**Young's modulus and Debye temperature of crystals of two elements**

Listed below are 9 crystals of two elements together with their Young's modulus and Debye temperature, as obtained from calculations with rigid-ion Morse in LAMMPS 22 Jul 2025.

```
crystal    structure  Young's modulus (GPa)  elastic Debye temperature (K)
TiO2          P3_221                  50.19                            351
ZnO      zinc blende                 105.18                            380
SnO2            Pbca                 244.52                            540
CaO        rock salt                 167.16                            609
SnO2            Pa-3                 326.38                            615
GeO2            C2/m                 287.50                            676
ZrO2          Pca2_1                 391.61                            748
Al2O3           C2/m                 246.66                            799
Al2O3            R-3                 305.59                            891
```

Among the entries, Al2O3 (R-3) has the highest Debye temperature, at 891 K, and TiO2 has the lowest Debye temperature, at 351 K. As a rule, though not without exceptions, a higher Debye temperature is accompanied by a higher Young's modulus. A counterexample is provided by Al2O3 (C2/m) and SnO2 (Pa-3). The former has the higher Debye temperature, 799 K as opposed to 615 K, but the lower Young's modulus, 246.66 GPa as opposed to 326.38 GPa. Al2O3 (R-3) and ZrO2 also depart from the tendency. The Debye temperature of Al2O3 (R-3) is higher (891 K compared with 748 K), but its Young's modulus is lower, at 305.59 GPa against 391.61 GPa for ZrO2.